**Bulk modulus and Young's modulus for crystals that contain niobium**

The following bulk modulus and Young's modulus of 18 crystals that contain niobium come from calculations I ran in MACE 0.3.16 with MACE-MPA-0.

```
crystal              bulk modulus (GPa)  Young's modulus (GPa)
K3NbAg6P2S12 (I222)                  32                     29
NbAlN2 (R-3m)                       264                    384
TiNbSi2Ge2 (F222)                   172                    286
HfNb2CN2 (P3m1)                     311                    332
Ti3NbN4 (Pmmm)                      262                    361
NbWSi3Ge (Amm2)                     218                    362
NbP (rock salt)                     138                    195
Ti3NbC4 (Pm-3m)                     284                    490
Ta3Nb4VC4 (P3m1)                    263                    284
ScNbO4 (Pmc2_1)                     146                    183
TaNbMo2As8 (Pm)                     151                    215
HfTiNb2O8 (Pmmm)                    208                    207
TiNbP2 (Imm2)                       177                    253
HfTaNb2C4 (P4/mmm)                  328                    509
SrNb3C6 (R3m)                       158                    144
Nb3NiSi4 (Pm)                       196                    193
NbW4Si9Ge (I4mm)                    267                    427
NbGe2 (Fddd)                        181                    277
```

The Young's modulus ranges from 29 GPa for K3NbAg6P2S12 to 509 GPa for HfTaNb2C4. Crystals with a higher Young's modulus mostly have a higher bulk modulus as well. The tendency does not hold for TiNbSi2Ge2 and HfTiNb2O8. Although TiNbSi2Ge2 has the higher Young's modulus, 286 GPa compared with 207 GPa, its bulk modulus of 172 GPa is lower than the 208 GPa of HfTiNb2O8.